The band gap on the k-point mesh and volume per atom below were calculated for 13 crystals of four elements with PBE+U, using VASP. Zero stands for any gap under 0.1 eV.

| crystal | structure | gap on the k-point mesh (eV) | volume per atom (Å³) |
|---|---|---|---|
| CsKMnO3 | Cmcm | 1.06 | 18.2 |
| RbNiPbO4 | Pnma | 0.64 | 17.7 |
| KMnAgO2 | Ama2 | 0.33 | 16.9 |
| RbMnPO4 | P2_1 | 3.28 | 16.8 |
| CsRbCr2F8 | Pmmn | 3.32 | 16.5 |
| KNiAs3O9 | P-6c2 | 2.47 | 15.7 |
| Hf2FeAgF11 | C2/m | 3.38 | 15.3 |
| GdBe6AlAu3 | R-3c | 0.00 | 14.6 |
| VFeO2F4 | P3_1 | 1.96 | 13.6 |
| NaCrNiF6 | P4_2nm | 3.91 | 12.4 |
| Li3Mn2AuO4 | Fddd | 0.57 | 12.3 |
| Na2HfCr3O8 | R-3m | 0.00 | 12.1 |
| FeNiSiO4 | Pnma | 3.01 | 11.0 |

The volume per atom is largest for CsKMnO3, at 18.2 Å³, and smallest for FeNiSiO4, at 11.0 Å³. Sorting by band gap on the k-point mesh leaves the volume per atom without a clear pattern. Averaged over the 3 crystals that contain rubidium, the volume per atom is 17.0 Å³. Over the remaining crystals it is 14.2 Å³.

Such calculations say nothing about whether every one of these crystals can be made, and some have been described only on paper.